Results for crystals that contain potassium: mean nearest-neighbour distance and band gap

For 7 crystals that contain potassium I calculated the mean nearest-neighbour distance and band gap with PBE+D3(BJ), using CP2K, and the following table sets out the results. The mean atomic mass in the table is not a result of the calculations. It follows directly from the formula.

| crystal | structure | mean nearest-neighbour distance (Å) | mean atomic mass (u) | band gap (eV) |
|---|---|---|---|---|
| CsK2Na | P4/mmm | 4.3146 | 58.52 | 0.00 |
| KBi2 | cubic Laves | 3.5666 | 152.35 | 0.00 |
| CsK2TeH | P4/mmm | 2.9830 | 67.94 | 2.19 |
| K2ClF | P4/mmm | 2.9719 | 33.16 | 5.10 |
| K3BrO | Pm-3m | 2.8070 | 42.64 | 0.90 |
| KNaO | half-Heusler | 2.6051 | 26.03 | 1.82 |
| CsKH2F4 | I422 | 1.6134 | 31.25 | 6.50 |

I find the largest mean nearest-neighbour distance for CsK2Na, at 4.3146 Å, and the smallest for CsKH2F4, at 1.6134 Å. Where the mean nearest-neighbour distance is larger, the mean atomic mass is mostly higher as well. Not every pair fits. For CsK2Na and KBi2 the mean nearest-neighbour distance is 4.3146 Å and 3.5666 Å, the mean atomic mass 58.52 u and 152.35 u, so CsK2Na has the lower mean atomic mass in spite of its larger mean nearest-neighbour distance.